For each of 12 crystals with the fcc structure, the workflow calculated the density and volume per atom with PBEsol+D3(BJ), using VASP. The results are collected in the following table.

| crystal | density (g/cm³) | volume per atom (Å³) |
|---|---|---|
| Pd | 12.6 | 14.0 |
| Ir | 23.1 | 13.8 |
| Hf | 14.3 | 20.7 |
| Au | 19.9 | 16.4 |
| W | 19.5 | 15.7 |
| Rh | 13.0 | 13.2 |
| Ag | 11.3 | 15.9 |
| Al | 2.9 | 15.6 |
| S | 3.7 | 14.3 |
| Pt | 22.2 | 14.6 |
| Sb | 8.1 | 24.8 |
| Zn | 8.1 | 13.5 |

Of the crystals in the table, Sb has the largest volume per atom, at 24.8 Å³, and Rh the smallest volume per atom, at 13.2 Å³. Sorting the table by volume per atom does not bring the density into any recognisable order.

The density of a crystal is its mean atomic mass divided by its volume per atom. With the mass in u and the volume in Å³, multiplying the quotient by 1.6605 gives the density in g/cm³. The comparison of Ag with Al shows that nearly equal volume per atom (15.9 Å³ against 15.6 Å³) can come with a clearly different density (11.3 g/cm³ against 2.9 g/cm³).